Computed band gap, density and volume per atom for crystals that contain lutetium

Using VASP at the MS2 level, I obtained the band gap, density and volume per atom of 10 crystals that contain lutetium, as listed below. I did not calculate the mean atomic mass. It is fixed by the chemical formula alone.

| crystal | structure | band gap (eV) | density (g/cm³) | volume per atom (Å³) | mean atomic mass (u) |
|---|---|---|---|---|---|
| CsLuC2O6 | C2/c | 4.9 | 4.705 | 15.101 | 42.79 |
| CsLuS2 | R-3m | 2.3 | 5.648 | 27.343 | 93.00 |
| Lu2YSc3O9 | P3m1 | 3.8 | 6.628 | 11.987 | 47.85 |
| LuYAl2O6 | R32 | 5.6 | 6.926 | 9.921 | 41.38 |
| LaLuMgO4 | I4mm | 3.1 | 7.673 | 12.433 | 57.45 |
| LuYO3 | P3m1 | 4.6 | 8.074 | 12.828 | 62.37 |
| LaLuO3 | R-3c | 4.2 | 8.211 | 14.636 | 72.38 |
| LuH2 | fluorite | 0.0 | 9.519 | 10.291 | 59.00 |
| Lu3Ga5Ni | P-62m | 0.0 | 9.769 | 17.606 | 103.58 |
| LuHf | WC type | 0.0 | 12.170 | 24.113 | 176.73 |

I find the highest density for LuHf (12.170 g/cm³) and the lowest for CsLuC2O6 (4.705 g/cm³). In most cases, the crystal with the higher mean atomic mass also has the higher density.

The tendency does not hold for CsLuS2 and LaLuMgO4: although the mean atomic mass of CsLuS2 (93.00 u) is higher than that of LaLuMgO4 (57.45 u), the density of CsLuS2 (5.648 g/cm³) is lower than that of LaLuMgO4 (7.673 g/cm³). The volume per atom explains this. For CsLuS2 it is 27.343 Å³, for LaLuMgO4 only 12.433 Å³, which outweighs the heavier atoms of CsLuS2 and makes CsLuS2 the less dense crystal. The 6 crystals that contain oxygen have a mean density of 7.036 g/cm³. For the others the mean is 9.277 g/cm³.